The table lists the formation energy and band gap of 10 crystals of space group Pmmn that contain oxygen. All values were calculated with PBE in Quantum ESPRESSO.

| crystal | formation energy (eV/atom) | band gap (eV) |
|---|---|---|
| ZrHfO4 | -3.4471 | 4.2 |
| CaTi2O5 | -3.1212 | 3.0 |
| MgTi2O5 | -2.8561 | 3.1 |
| Ta2O5 | -2.8381 | 2.3 |
| Nb2O5 | -2.6731 | 2.5 |
| RbNa2BO3 | -1.9537 | 2.9 |
| CsNa2BO3 | -1.9409 | 3.3 |
| CaCu2O3 | -1.3618 | 0.0 |
| MgCu2O3 | -1.2214 | 0.0 |
| ZnCu2O3 | -0.7551 | 0.0 |

In most cases, where the formation energy is higher, the band gap is smaller. Compare CsNa2BO3 and Ta2O5. CsNa2BO3 has the higher formation energy, -1.9409 eV/atom against -2.8381 eV/atom. Its band gap, 3.3 eV, is still larger than the 2.3 eV of Ta2O5. The formation energy is highest for ZnCu2O3 and lowest for ZrHfO4. The two values are -0.7551 eV/atom and -3.4471 eV/atom.